For 12 films with (010) faces, the mean nearest-neighbour distance and surface energy given here were calculated with Stillinger-Weber, using LAMMPS.

| crystal | crystal structure | film | mean nearest-neighbour distance (Å) | surface energy (J/m²) |
|---|---|---|---|---|
| Hg3SeS2(010) | Cm | 12.6 Å | 2.55 | 0.60 |
| Zn3Te2S(010) | Cm | 18.9 Å | 2.47 | 0.82 |
| Cd4Te2SeS(010) | Cm | 11.0 Å | 2.62 | 0.65 |
| Zn4Te2SeS(010) | Cm | 10.4 Å | 2.46 | 0.83 |
| Zn4SeS3(010) | Cm | 9.8 Å | 2.36 | 1.10 |
| ZnCdHgS3(010) | Cm | 8.1 Å | 2.41 | 0.90 |
| CdHg2Te3(010) | Imm2 | 20.7 Å | 2.80 | 0.42 |
| Zn4TeSeS2(010) | Cm | 10.1 Å | 2.41 | 0.93 |
| Hg6Te5Se(010) | Cm | 20.5 Å | 2.73 | 0.43 |
| Cd4TeSeS2(010) | Cm | 10.7 Å | 2.58 | 0.75 |
| Cd3Se2S(010) | Imm2 | 6.4 Å | 2.56 | 0.80 |
| ZnCd2Te2S(010) | Cm | 8.8 Å | 2.52 | 0.71 |

The surface energy ranges from 0.42 J/m² for CdHg2Te3(010) to 1.10 J/m² for Zn4SeS3(010). Taken as a whole, the table shows a tendency for the surface energy to be lower in crystals whose mean nearest-neighbour distance is larger. For Cd4TeSeS2(010) (mean nearest-neighbour distance 2.58 Å, surface energy 0.75 J/m²) and Hg3SeS2(010) (mean nearest-neighbour distance 2.55 Å, surface energy 0.60 J/m²), the tendency fails: the larger mean nearest-neighbour distance belongs to Cd4TeSeS2(010), yet its surface energy is higher. Likewise, Cd3Se2S(010) has a larger mean nearest-neighbour distance than ZnCd2Te2S(010) (2.56 Å and 2.52 Å), and yet the surface energy of Cd3Se2S(010), 0.80 J/m², is higher than that of ZnCd2Te2S(010), 0.71 J/m². The 6 crystals that contain zinc have a mean surface energy of 0.88 J/m², and the others one of 0.61 J/m².